For 7 films that contain cobalt, net spin moment per atom and density of states near the Fermi level were computed. The method was PBE, and the program was GPAW 26.7.0. The table shows the results. The crystal structures were relaxed beforehand with PBEsol, a different method.

```
crystal,crystal structure,film,net moment per atom (μB),DOS within 0.2 eV of the Fermi level (states/eV per atom)
FeCo3Pd2(11-20),–,"8 Å, Fe at the surface",1.516,1.063
CoCu3(111),Cu3Au type,6.1 Å,0.324,1.041
FeCoB(110),Fmmm,5.3 Å,1.035,0.905
CoCu2(11-20),CdI2 type,5.0 Å,0.582,0.772
CoCu(11-20),WC type,3.7 Å,0.938,0.981
CoRh(11-20),R-3m,3.9 Å,1.274,1.704
MnCo2Ge(110),Heusler,4.0 Å,1.140,1.048
```

The density of states near the Fermi level is highest for CoRh(11-20) (1.704 states/eV per atom) and lowest for CoCu2(11-20) (0.772 states/eV per atom). Sorted by net spin moment per atom, the crystals show a mostly rising density of states near the Fermi level. A crystal with a larger net spin moment per atom usually has a higher density of states near the Fermi level. FeCoB(110) and CoCu3(111) break the trend. The net spin moment per atom is larger for FeCoB(110) (1.035 μB) than for CoCu3(111) (0.324 μB). The density of states near the Fermi level is lower for FeCoB(110) (0.905 states/eV per atom) than for CoCu3(111) (1.041 states/eV per atom). 3 crystals contain copper. Their mean density of states near the Fermi level is 0.931 states/eV per atom. For the others it is 1.180 states/eV per atom.